### Crystals that contain tantalum: transverse speed of sound, bulk modulus, longitudinal speed of sound and maximum zone-centre phonon frequency without LO shift

Below are 11 crystals that contain tantalum. For each, the table gives transverse speed of sound, bulk modulus, longitudinal speed of sound and maximum zone-centre phonon frequency without LO shift as calculated with MACE-MPA-0 in MACE.

| crystal | transverse speed of sound (km/s) | bulk modulus (GPa) | longitudinal speed of sound (km/s) | max. phonon at Γ, no LO shift (cm⁻¹) |
|---|---|---|---|---|
| ScTaGa2Pt2 (Pmc2_1) | 2.1 | 166.94 | 4.394 | 255.30 |
| TiTaNbRu3 (P4mm) | 2.4 | 202.54 | 5.097 | 266.77 |
| TaRuSe4 (P2_1/c) | 2.4 | 135.09 | 4.910 | 212.54 |
| Ta3CrC2 (P6_3/mmc) | 2.7 | 233.17 | 5.253 | 633.29 |
| TaMnP2 (P-3m1) | 3.1 | 157.34 | 5.531 | 306.80 |
| TaGaO4 (P2/c) | 3.2 | 185.48 | 6.088 | 796.21 |
| Ta3V2N5 (Amm2) | 3.4 | 327.04 | 6.575 | 501.05 |
| Ta2Nb3C2N3 (Amm2) | 3.5 | 332.37 | 6.951 | 555.67 |
| Zr3Ta5N8 (Amm2) | 3.6 | 311.48 | 6.551 | 649.99 |
| Ti2TaNbO8 (C2/m) | 3.6 | 195.87 | 7.080 | 610.51 |
| TaNbB2 (R-3m) | 4.4 | 288.37 | 7.357 | 676.64 |

For maximum zone-centre phonon frequency without LO shift, the top value is 796.21 cm⁻¹, for TaGaO4. The bottom value is 212.54 cm⁻¹, for TaRuSe4. The maximum zone-centre phonon frequency without LO shift follows the transverse speed of sound in most cases. A higher transverse speed of sound tends to mean a higher maximum zone-centre phonon frequency without LO shift. Ti2TaNbO8 goes against this: its transverse speed of sound is higher than that of TaGaO4 (3.6 km/s against 3.2 km/s), yet its maximum zone-centre phonon frequency without LO shift is lower (610.51 cm⁻¹ against 796.21 cm⁻¹).